Calculated values of the surface energy, ionisation energy, electron affinity and minimum direct gap are reported for 19 films that contain silver. GPAW was used throughout, with r2SCAN as the method.

| crystal | crystal structure | film | surface energy (J/m²) | ionisation energy (eV) | electron affinity (eV) | minimum direct gap (eV) |
|---|---|---|---|---|---|---|
| Zn2AgBO4(100) | I-42m | 11.8 Å | 1.496 | 6.62 | 5.57 | 1.1 |
| SrAgAs(11-20) | P6_3/mmc | 4.4 Å | 0.828 | 3.82 | 3.02 | 0.8 |
| BaAgAs(11-20) | P6_3/mmc | 4.5 Å | 0.719 | 3.45 | 2.43 | 1.0 |
| SrAgSF(100) | P4/nmm | 4.0 Å | 0.685 | 4.76 | 3.19 | 1.6 |
| Ag2O(111) | Pn-3m | 11.1 Å | 0.647 | 5.07 | 4.51 | 0.6 |
| Ag2CO3(001) | P2_1/m | 14.8 Å | 0.527 | 6.46 | 5.36 | 1.2 |
| InAgS2(110) | I-42d | 8.4 Å | 0.446 | 6.09 | 4.51 | 1.6 |
| Ag4TeSe(010) | Pc | 8.7 Å | 0.416 | 5.00 | 4.20 | 0.8 |
| GaAgSe2(110) | I-42d | 8.4 Å | 0.346 | 5.93 | 4.14 | 1.9 |
| Ag4WO4(001) | I4/mmm | 4.8 Å | 0.324 | 5.37 | 3.74 | 1.6 |
| CuAgS(010) | Pnma | 5.9 Å | 0.314 | 5.40 | 3.66 | 2.0 |
| AgReO4(001) | I4_1/a | 11.3 Å | 0.282 | 7.33 | 5.11 | 2.4 |
| BaAg2SnS4(010) | I222 | 7.1 Å | 0.275 | 5.93 | 3.89 | 2.0 |
| AgInTe2(110) | I-42d | 4.5 Å | 0.259 | 5.67 | 3.68 | 2.0 |
| Ag2S(010) | Cmcm | 6.9 Å | 0.254 | 6.11 | 4.00 | 2.1 |
| AgCl(001) | rock salt | 10.9 Å | 0.221 | 5.77 | 4.15 | 2.7 |
| AgBr(001) | rock salt | 14.2 Å | 0.202 | 5.58 | 4.24 | 2.7 |
| CsAgCl2(001) | Cmcm | 11.1 Å | 0.171 | 5.68 | 2.40 | 3.3 |
| KAgBr2(10-10) | P-3m1 | 7.3 Å | 0.157 | 5.67 | 2.82 | 3.0 |

Among the crystals considered, CsAgCl2(001) has the largest minimum direct gap, at 3.3 eV, while the smallest minimum direct gap, 0.6 eV, is obtained for Ag2O(111). Crystals with a higher surface energy tend to have a smaller minimum direct gap. This tendency does not hold for Zn2AgBO4(100) and Ag2O(111). Although Zn2AgBO4(100) has the higher surface energy of the two (1.496 J/m² against 0.647 J/m²), its minimum direct gap, 1.1 eV, is larger than that of Ag2O(111), 0.6 eV.